## Point defects in crystals that contain hafnium: distance to the site's neighbours and maximum gap near the Fermi level

The table below lists the distance to the site's neighbours and maximum gap near the Fermi level of 7 point defects in crystals that contain hafnium. All values were calculated with optB88-vdW in CP2K.

| crystal | crystal structure | defect | mean distance to neighbours (Å) | max. gap near the Fermi level (eV) |
|---|---|---|---|---|
| Hf3Se5S | – | Te-doped, sheet, cell of 36 atoms | 2.90 | 0.7 |
| HfSe2 | CdI2 type | 11.1% In | 2.79 | 0.6 |
| ZrHf2S6 | P-3m1 | Se-doped, cell of 36 atoms | 2.68 | 0.8 |
| Hf2SeS3 | P3m1 | In-doped, cell of 24 atoms | 2.64 | 0.6 |
| HfTiGe2O8 | Pmm2 | 6.25% Cl | 2.51 | 1.3 |
| HfS2 | CdI2 type | 5.56% N, +3% biaxial strain in the (0001) plane | 2.05 | 1.2 |
| Ba2ZrHfO6 | P4/mmm | Ni-doped, cell of 40 atoms | 2.00 | 2.1 |

The maximum gap near the Fermi level and the distance to the site's neighbours tend to move in opposite directions here: a larger maximum gap near the Fermi level usually comes with a smaller distance to the site's neighbours. Compare Te-doped Hf3Se5S with In-doped Hf2SeS3. Although Te-doped Hf3Se5S has the larger maximum gap near the Fermi level (0.7 eV versus 0.6 eV), its distance to the site's neighbours of 2.90 Å is larger than the 2.64 Å of In-doped Hf2SeS3. Of the crystals in the table, 3 contain selenium. Their mean maximum gap near the Fermi level is 0.6 eV, while the others average 1.4 eV.